**Overview of the product of resistivity and mean free path, Drude plasma energy, minimum optical phonon frequency and lattice parameter a of crystals with the fluorite structure**

This table gives the product of resistivity and mean free path, Drude plasma energy, minimum optical phonon frequency and lattice parameter a of 7 crystals with the fluorite structure. All values were calculated with PBEsol using GPAW.

| crystal | resistivity × mean free path (×10⁻¹⁶ Ω m²) | Drude plasma energy (eV) | min. optical phonon at Γ (cm⁻¹) | a (Å) |
|---|---|---|---|---|
| TiH2 | 10.6 | 2.957 | 1168 | 4.38 |
| LaH2 | 16.9 | 3.949 | 839 | 5.60 |
| ScH2 | 12.4 | 4.801 | 1033 | 4.72 |
| LuH2 | 13.7 | 5.159 | 999 | 4.96 |
| TiSi2 | 7.7 | 5.236 | 189 | 5.88 |
| PtSn2 | 13.9 | 5.883 | 131 | 6.45 |
| CoSi2 | 9.3 | 6.419 | 341 | 5.33 |

Of the crystals in the table, TiH2 has the highest minimum optical phonon frequency (1168 cm⁻¹) and PtSn2 the lowest (131 cm⁻¹). The lattice parameter a and the minimum optical phonon frequency mostly move in opposite directions in this table: a larger lattice parameter a usually goes with a lower minimum optical phonon frequency. For LaH2 and CoSi2, the trend is reversed: LaH2 has the larger lattice parameter a of the two (5.60 Å and 5.33 Å), but the minimum optical phonon frequency of LaH2 (839 cm⁻¹) is higher than that of CoSi2 (341 cm⁻¹). The 4 crystals that contain hydrogen have a mean minimum optical phonon frequency of 1010 cm⁻¹, compared with 220 cm⁻¹ for the others.